# Table of point defects in crystals that contain aluminium with density of states near the Fermi level and pair interaction energy

Below are density of states near the Fermi level and pair interaction energy for 12 point defects in crystals that contain aluminium. All numbers come from our own PBEsol calculations in the unnamed code.

<table>
<tr><th>crystal</th><th>crystal structure</th><th>defect</th><th>DOS within 0.4 eV of the Fermi level (states/eV per atom)</th><th>pair interaction energy, negative for attraction (eV)</th></tr>
<tr><td>AlB5Sb6</td><td>P3m1</td><td>far pair of Ge dopants, cell of 48 atoms</td><td>0.17</td><td>−0.225</td></tr>
<tr><td>AlRh</td><td>CsCl type</td><td>close pair of Co dopants, cell of 32 atoms</td><td>0.35</td><td>−0.046</td></tr>
<tr><td>TaAlCo2</td><td>Heusler</td><td>middle pair of Ir dopants, cell of 32 atoms</td><td>0.63</td><td>−0.021</td></tr>
<tr><td>ThAl2</td><td>cubic Laves</td><td>middle pair of Zn dopants, cell of 24 atoms</td><td>0.85</td><td>−0.003</td></tr>
<tr><td>Mn3Al10</td><td>P6_3/mmc</td><td>far pair of Ga dopants, cell of 26 atoms</td><td>0.52</td><td>0.008</td></tr>
<tr><td>AlPd</td><td>CsCl type</td><td>far pair of Ga dopants, cell of 32 atoms</td><td>0.34</td><td>0.016</td></tr>
<tr><td>Al3Ni2</td><td>P-3m1</td><td>close pair of Cu dopants, cell of 45 atoms</td><td>0.26</td><td>0.017</td></tr>
<tr><td>TiAl</td><td>P4/mmm</td><td>far pair of Ge dopants, cell of 32 atoms</td><td>0.83</td><td>0.050</td></tr>
<tr><td>NbAl6W</td><td>I4/mmm</td><td>far pair of Zn dopants, cell of 32 atoms</td><td>0.27</td><td>0.146</td></tr>
<tr><td>TiAl2</td><td>I4_1/amd</td><td>close pair of Ge dopants, cell of 24 atoms</td><td>0.51</td><td>0.202</td></tr>
<tr><td>AlNi</td><td>CsCl type</td><td>middle pair of Si dopants, cell of 32 atoms</td><td>0.34</td><td>0.301</td></tr>
<tr><td>Ca2Al7Cu</td><td>Cmm2</td><td>close pair of Sn dopants, cell of 30 atoms</td><td>0.29</td><td>0.430</td></tr>
</table>

For the pair interaction energy, Ca2Al7Cu (close pair of Sn dopants) leads the table with 0.430 eV, and AlB5Sb6 (far pair of Ge dopants) comes last with −0.225 eV. The density of states near the Fermi level and the pair interaction energy vary here without any clear connection.